Using MACE 0.3.16, the shear modulus and formation energy of the 8 crystals that contain selenium collected in this table were computed with MACE-MPA-0+D3(BJ). Unlike the other columns, the mean atomic mass comes from the formula alone, not from the calculations.

\begin{tabular}{lrrr}
\hline
crystal & shear modulus (GPa) & mean atomic mass (u) & formation energy (eV/atom) \\
\hline
InSb3Te3Se3 (Cm) & 14.61 & 109.98 & -0.249 \\
Sb2SeSI2 (Pmn2\_1) & 10.60 & 101.39 & -0.533 \\
W3MoTeSe3S4 (Pm) & 37.46 & 95.02 & -0.702 \\
ZrSe2 (CdI2 type) & 23.36 & 83.06 & -1.353 \\
Sn3Se4S2 (Cm) & 18.54 & 81.79 & -0.453 \\
Mg2SnSe3 (Immm) & 29.96 & 67.37 & -0.982 \\
Al6Se5S (Cm) & 21.76 & 49.07 & -0.704 \\
Mg3SeO6 (R-3) & 76.91 & 24.79 & -2.189 \\
\hline
\end{tabular}

Moving to entries with a higher shear modulus, one usually finds that the formation energy is lower. One deviation concerns W3MoTeSe3S4 and ZrSe2, where the shear modulus is higher for W3MoTeSe3S4 (37.46 GPa, compared with 23.36 GPa for ZrSe2) but the formation energy of W3MoTeSe3S4 (-0.702 eV/atom) is higher than that of ZrSe2 (-1.353 eV/atom). On average, crystals that contain sulfur (4 of them) show a formation energy of -0.598 eV/atom, and the others one of -1.193 eV/atom. Of all entries, Mg3SeO6 has the lowest formation energy at -2.189 eV/atom, whereas InSb3Te3Se3 reaches -0.249 eV/atom, the highest formation energy listed.